Crystals of space group F-43m: band gaps

The table lists the band gaps of 8 crystals of space group F-43m, calculated with WC in FLEUR. Structural relaxation preceded the calculations and was done with PBEsol. Unlike the calculated properties, the mean atomic mass requires nothing beyond the formula.

| crystal | band gap (eV) | mean atomic mass (u) |
|---|---|---|
| TiGeO4 | 4.39 | 30.75 |
| NaHfTiBiO6 | 1.28 | 55.43 |
| CsRbPdCl6 | 1.33 | 59.72 |
| MgZnAl4O8 | 4.43 | 23.26 |
| BaNaZrBiO6 | 1.45 | 55.65 |
| AlCuAgPd | 0.00 | 76.20 |
| MgSc4CdO8 | 3.56 | 31.75 |
| GdMgFe4 | 0.00 | 67.49 |

Crystals with a higher mean atomic mass tend to have a smaller band gap. The tendency does not hold for CsRbPdCl6 and NaHfTiBiO6. The mean atomic mass of CsRbPdCl6, 59.72 u, is higher than that of NaHfTiBiO6, 55.43 u, but its band gap, 1.33 eV, is larger than the 1.28 eV of NaHfTiBiO6. Of the crystals in the table, 5 contain oxygen. Their mean band gap is 3.02 eV, against 0.44 eV for the remaining crystals.